### Calculated density, minimum optical phonon frequency and maximum zone-centre phonon frequency without LO shift of crystals that contain nitrogen

The table lists the density, minimum optical phonon frequency and maximum zone-centre phonon frequency without LO shift of 10 crystals that contain nitrogen, all calculated with PBE in VASP.

```
crystal            density (g/cm³)  min. optical phonon at Γ (cm⁻¹)  max. phonon at Γ, no LO shift (cm⁻¹)
B5P3N2 (Imm2)                  3.1                            247.3                                 951.2
Al3InN4 (P-43m)                4.4                            192.5                                 663.9
AlN (NiAs type)                4.0                            183.1                                 775.1
Mn3GaN (Pm-3m)                 7.7                            179.6                                 573.3
Ga3AlN4 (Cmmm)                 6.4                            146.9                                 644.1
Ti2MoN3 (P-3m1)                6.6                            139.6                                 579.6
ZnSnN2 (R3m)                   6.3                             92.6                                 602.0
Al3AsPN (P3m1)                 3.1                             79.4                                 652.2
YTaN2F2 (P-4m2)                7.4                             45.0                                 585.2
Sc3Ga2N5 (I4/mmm)              5.2                             20.8                                 673.0
```

A mean density of 4.5 g/cm³ characterizes the 4 crystals that contain aluminium, while the remaining crystals average 6.0 g/cm³. As a rule, the crystals with the higher density show the lower maximum zone-centre phonon frequency without LO shift. Compare Sc3Ga2N5 with Al3AsPN: the density of Sc3Ga2N5, 5.2 g/cm³, exceeds that of Al3AsPN, 3.1 g/cm³, yet the maximum zone-centre phonon frequency without LO shift of Sc3Ga2N5, 673.0 cm⁻¹, is higher than the 652.2 cm⁻¹ of Al3AsPN.